Maximum zone-centre phonon frequency without LO shift and Debye temperature in crystals that contain magnesium

For 14 crystals that contain magnesium, the table gives the maximum zone-centre phonon frequency without LO shift and Debye temperature as calculated with PET-OMat-S in UPET.

```
crystal            max. phonon at Γ, no LO shift (cm⁻¹)  elastic Debye temperature (K)
Mg4HgTe5 (I-4)                                      253                         156.06
MgZn2HgTe4 (Cm)                                     263                         180.55
MgHg3S4 (Pm)                                        318                         189.13
MgHg2S3 (Imm2)                                      328                         200.15
MgZn3Cd3Se7 (R3m)                                   301                         220.54
LiY2MgNi (Cmmm)                                     377                         243.60
Mg2Zn5CdSe8 (R3m)                                   312                         246.25
SrEuMg4Sb4 (P2/m)                                   252                         250.96
MgZn2Cd2S5 (R3m)                                    372                         281.86
LiMgPdSn (F-43m)                                    332                         295.77
Mg5Se2S3 (R3m)                                      388                         299.99
MgSc2N (P6_3/mmc)                                   464                         440.80
Mg4ZrSi2SnN8 (P1)                                   811                         625.79
MgCoO2 (R-3m)                                       542                         703.13
```

MgCoO2 has the highest Debye temperature in the table, 703.13 K, and Mg4HgTe5 has the lowest Debye temperature, 156.06 K. Crystals with a higher Debye temperature mostly have a higher maximum zone-centre phonon frequency without LO shift as well. SrEuMg4Sb4 and MgHg3S4 break the tendency. The Debye temperature is higher for SrEuMg4Sb4 (250.96 K, against 189.13 K), while the maximum zone-centre phonon frequency without LO shift is lower for SrEuMg4Sb4 (252 cm⁻¹, against 318 cm⁻¹). If we take the 4 crystals that contain mercury, their Debye temperature averages 181.47 K. The rest average 360.87 K.